This table collects 18 crystals that contain titanium. Their volume per atom and density were calculated with GPAW at the PBEsol level.

```
crystal,volume per atom (Å³),density (g/cm³)
Ti2Ga6C (Fm-3m),15.2,6.4
Ti3MoSi8 (C222),13.7,4.7
Ti5Ru3 (P4/mmm),14.6,7.7
Ti3Al4Mo3 (Amm2),15.5,5.8
ZrHf3Ti2N6 (C2/m),10.9,10.2
Ti2AlSi3 (Amm2),14.4,4.0
TiCrCo2Sb2 (R3m),16.1,7.9
Zr2HfTiN4 (Cccm),11.1,8.7
MgTiO3 (Cm),9.8,4.1
TiAl6Mo (Cmmm),15.1,4.2
Ti4Nb3Al9 (P4/mmm),16.0,4.6
TiMoGe4 (P2/c),15.2,7.9
MgTiSe3 (R-3),21.7,4.7
HfTi3Si8 (Pmm2),14.5,5.2
Ti3NiSi4 (Pm),13.8,4.7
TiNbCrN3 (P-3m1),9.4,6.9
TiNbAl6 (Cmmm),15.7,4.0
ZrTi3Si8 (C222),14.5,4.4
```

If you compare density with volume per atom row by row, no consistent trend shows up. To get the density, divide the mean atomic mass (in u) by the volume per atom (in Å³) and multiply by 1.6605 to convert to g/cm³. The mean density is 8.6 g/cm³ for the 3 crystals that contain nitrogen and 5.4 g/cm³ for all the others.

The calculations do not tell us which of these crystals can be made, and a few of them have only been studied on paper.